# Table of minimum direct gap and volume per atom for crystals that contain tantalum

For 6 crystals that contain tantalum, the minimum direct gap and volume per atom were calculated with SOGGA, using VASP 6.6.1, and are collected in the table. No calculation is involved in the mean atomic mass, which is fixed by the formula.

| crystal | structure | minimum direct gap (eV) | mean atomic mass (u) | volume per atom (Å³) |
|---|---|---|---|---|
| YTaO4 | P2/c | 4.392 | 56 | 12.0 |
| LaTaO4 | P2/c | 4.137 | 64 | 13.5 |
| ScTaO4 | P2/c | 4.095 | 48 | 11.5 |
| TaInO4 | P2/c | 3.813 | 60 | 12.0 |
| RbTaO3 | cubic perovskite | 2.457 | 63 | 13.0 |
| TaZn2N3 | Cmc2_1 | 2.251 | 59 | 12.4 |

The volume per atom ranges from 11.5 Å³ for ScTaO4 to 13.5 Å³ for LaTaO4. Where the mean atomic mass is higher, the volume per atom is usually larger too. An exception is seen for TaInO4 and TaZn2N3: TaInO4 has the higher mean atomic mass of the two (60 u against 59 u), yet its volume per atom is smaller (12.0 Å³ against 12.4 Å³). The volume per atom increases steadily down the group in the series ScTaO4 11.5 Å³, YTaO4 12.0 Å³, LaTaO4 13.5 Å³, in which only one element is varied.